Calculations with r2SCAN in the unnamed code gave the change in volume per atom, gap between filled and empty levels and distance to the site's neighbours of 10 point defects in crystals that contain sulfur, which are collected in this table.

| crystal | crystal structure | defect | change in volume (%) | gap between filled and empty levels (eV) | mean distance to neighbours (Å) |
|---|---|---|---|---|---|
| CoSO4 | Cmcm | Cl-doped, cell of 36 atoms | 7.47 | 1.2 | 2.3096 |
| Cu2AgPS4 | I-42m | Hg-doped, cell of 32 atoms | 3.90 | 0.0 | 2.6599 |
| MgZn3Hg2S6 | Cm | Cd-doped, cell of 24 atoms | 2.24 | 1.4 | 2.5116 |
| SiS2 | I-42d | Sn-doped, cell of 48 atoms | 1.76 | 3.1 | 2.4034 |
| CdS | rock salt | Gd-doped, cell of 32 atoms | 1.60 | 0.0 | 2.7647 |
| In2S3 | R-3c | Bi-doped, cell of 40 atoms | 1.50 | 1.0 | 2.7751 |
| Li2In2SeS3 | C2 | 16.7% P | 1.32 | 0.6 | 2.5650 |
| MgCu2SiS4 | Pmn2_1 | Ge-doped, cell of 32 atoms | 0.88 | 1.8 | 2.2372 |
| InS | Pnnm | Sn-doped, cell of 32 atoms | -0.96 | 0.0 | 2.6792 |
| Ga2Ag2Te3S | C2 | P-doped, cell of 32 atoms | -2.46 | 0.1 | 2.4062 |

Crystals with a larger gap between filled and empty levels mostly had a smaller distance to the site's neighbours. One counterexample was Bi-doped In2S3, whose gap between filled and empty levels of 1.0 eV was larger than that of Hg-doped Cu2AgPS4, at 0.0 eV. Its distance to the site's neighbours, 2.7751 Å, was nevertheless larger than the 2.6599 Å found for Hg-doped Cu2AgPS4.